Here we look at 8 crystals of three elements. Their formation energy, bulk modulus and elastic constant C44, given in the table, come from calculations with MACE-MPA-0 carried out in MACE 0.3.16.

| crystal | formation energy (eV/atom) | bulk modulus (GPa) | C44 (GPa) |
|---|---|---|---|
| TiCrN2 (P4/mmm) | −1.0768 | 209.6 | 67 |
| Al2Fe3Mo3 (R-3m) | −0.0834 | 183.8 | 47 |
| TiSiO4 (R-3m) | −2.9922 | 110.4 | 19 |
| InNi3Bi (P-6m2) | 0.0650 | 99.2 | 36 |
| Al7GaAg4 (R3m) | 0.0059 | 70.9 | 14 |
| In4CuAg (I422) | −0.0043 | 53.7 | 8 |
| Sr3GaO (Pm-3m) | −1.2753 | 36.7 | 33 |
| Mg3H2Cl4 (I4/mmm) | −1.2558 | 24.7 | 8 |

As a rule, though not without exceptions, a higher elastic constant C44 goes together with a higher bulk modulus in this table. One exception is Sr3GaO compared with Al7GaAg4. Its elastic constant C44 of 33 GPa exceeds the 14 GPa of Al7GaAg4, while its bulk modulus of 36.7 GPa is lower than the 70.9 GPa of Al7GaAg4.